This entry covers 18 crystals that contain mercury. Their elastic constant C13 and mean nearest-neighbour distance come from PET-OMat-S+D3(BJ) calculations run in UPET 0.3.1. The mean atomic mass needs no calculation, since the formula alone fixes it.

```json
[
  {"crystal": "Zn3HgS4", "structure": "P3m1", "mean atomic mass (u)": 65.6, "C13 (GPa)": 47.18, "mean nearest-neighbour distance (Å)": 2.352},
  {"crystal": "Mg3HgSeS3", "structure": "P3m1", "mean atomic mass (u)": 56.1, "C13 (GPa)": 39.81, "mean nearest-neighbour distance (Å)": 2.469},
  {"crystal": "Zn2Hg2TeSe2S", "structure": "P3m1", "mean atomic mass (u)": 106.2, "C13 (GPa)": 37.55, "mean nearest-neighbour distance (Å)": 2.501},
  {"crystal": "CdHgCl4", "structure": "P-4m2", "mean atomic mass (u)": 75.8, "C13 (GPa)": 20.17, "mean nearest-neighbour distance (Å)": 2.538},
  {"crystal": "Cd4HgS5", "structure": "R3m", "mean atomic mass (u)": 81.1, "C13 (GPa)": 41.03, "mean nearest-neighbour distance (Å)": 2.541},
  {"crystal": "CdHgS2", "structure": "P3m1", "mean atomic mass (u)": 94.3, "C13 (GPa)": 41.76, "mean nearest-neighbour distance (Å)": 2.547},
  {"crystal": "Hg7Se2S5", "structure": "R3m", "mean atomic mass (u)": 123.0, "C13 (GPa)": 37.65, "mean nearest-neighbour distance (Å)": 2.583},
  {"crystal": "Hg6TeS5", "structure": "P31m", "mean atomic mass (u)": 124.3, "C13 (GPa)": 38.77, "mean nearest-neighbour distance (Å)": 2.585},
  {"crystal": "Cu2HgGeTe4", "structure": "I-42m", "mean atomic mass (u)": 113.8, "C13 (GPa)": 45.18, "mean nearest-neighbour distance (Å)": 2.597},
  {"crystal": "CdHgTeS", "structure": "P3m1", "mean atomic mass (u)": 118.2, "C13 (GPa)": 33.65, "mean nearest-neighbour distance (Å)": 2.644},
  {"crystal": "Zn3HgTe4", "structure": "P3m1", "mean atomic mass (u)": 113.4, "C13 (GPa)": 28.03, "mean nearest-neighbour distance (Å)": 2.661},
  {"crystal": "HgCdSe2", "structure": "R3m", "mean atomic mass (u)": 117.7, "C13 (GPa)": 33.98, "mean nearest-neighbour distance (Å)": 2.661},
  {"crystal": "HgICl", "structure": "P-4m2", "mean atomic mass (u)": 121.0, "C13 (GPa)": 13.86, "mean nearest-neighbour distance (Å)": 2.692},
  {"crystal": "Cd2HgTe2Se", "structure": "P3m1", "mean atomic mass (u)": 126.6, "C13 (GPa)": 28.86, "mean nearest-neighbour distance (Å)": 2.748},
  {"crystal": "CdHg3I8", "structure": "P-42m", "mean atomic mass (u)": 144.1, "C13 (GPa)": 11.06, "mean nearest-neighbour distance (Å)": 2.830},
  {"crystal": "HgPbTe2", "structure": "R3m", "mean atomic mass (u)": 165.7, "C13 (GPa)": 12.60, "mean nearest-neighbour distance (Å)": 2.897},
  {"crystal": "KHgSb", "structure": "P6_3/mmc", "mean atomic mass (u)": 120.5, "C13 (GPa)": 10.29, "mean nearest-neighbour distance (Å)": 3.113},
  {"crystal": "HgPbI4", "structure": "P3m1", "mean atomic mass (u)": 152.6, "C13 (GPa)": 8.75, "mean nearest-neighbour distance (Å)": 3.137}
]
```

The elastic constant C13 ranges from 8.75 GPa for HgPbI4 up to 47.18 GPa for Zn3HgS4. A larger mean nearest-neighbour distance tends to come with a lower elastic constant C13 in this table. It does not hold for Cu2HgGeTe4 and Zn2Hg2TeSe2S. Here the crystal with the larger mean nearest-neighbour distance, Cu2HgGeTe4 (2.597 Å against 2.501 Å), is also the one whose elastic constant C13 is higher (45.18 GPa against 37.55 GPa). The 3 crystals that contain iodine have a mean elastic constant C13 of 11.22 GPa, the others one of 33.10 GPa.